## The band gap, effective hole mass and effective electron mass of crystals that contain tellurium

Using PBE calculations run in GPAW 26.7.0, the band gap, effective hole mass and effective electron mass were determined for 20 crystals that contain tellurium. The results are shown below. All structures entering these calculations had previously been relaxed with PBEsol. Band gaps calculated with PBE are usually smaller than the measured ones.

| crystal | band gap (eV) | hole mass (mₑ) | electron mass (mₑ) |
|---|---|---|---|
| K2TeO3 (P-3) | 3.5 | 2.14 | 1.17 |
| KNaTeO3 (P3) | 3.5 | 1.87 | 1.36 |
| WTeO6 (P2_1) | 0.5 | 1.40 | 0.56 |
| RbBiTe2 (P6_3/mmc) | 1.0 | 1.16 | 0.15 |
| Pt4Te3SeS4 (R3m) | 0.6 | 1.15 | 0.35 |
| Mg5HgTe2Se3S (Cm) | 1.5 | 0.49 | 0.17 |
| Mg5HgTeSe4S (Cm) | 1.5 | 0.43 | 0.17 |
| BaTe (rock salt) | 1.5 | 0.35 | 0.37 |
| Zn6Be2TeSeS6 (Pm) | 1.0 | 0.35 | 0.19 |
| BeTe (wurtzite) | 3.0 | 0.34 | 0.25 |
| Zn6Cd2TeSeS6 (Pm) | 0.7 | 0.32 | 0.14 |
| Zn4Be2Te2Se3S (Cm) | 1.1 | 0.27 | 0.17 |
| MgZn2CdTe4 (Pm) | 1.3 | 0.27 | 0.10 |
| BeCd3TeSe3 (P3m1) | 0.9 | 0.25 | 0.10 |
| MgCd2Te3 (Imm2) | 1.3 | 0.25 | 0.11 |
| Zn4Te3Se (P3m1) | 0.7 | 0.23 | 0.11 |
| Zn4Te3Se (P-43m) | 1.1 | 0.20 | 0.09 |
| Cd3TeSeS (Cc) | 0.6 | 0.18 | 0.07 |
| Zn5HgTe4Se2 (P3m1) | 0.4 | 0.17 | 0.06 |
| GePbTeS (R3m) | 0.5 | 0.12 | 0.15 |

The effective hole mass and the effective electron mass broadly rise together. Where the effective hole mass is larger, the effective electron mass is usually larger too. Comparing RbBiTe2 with BeTe shows a departure from the tendency: RbBiTe2 has the larger effective hole mass (1.16 mₑ versus 0.34 mₑ) but the smaller effective electron mass (0.15 mₑ versus 0.25 mₑ).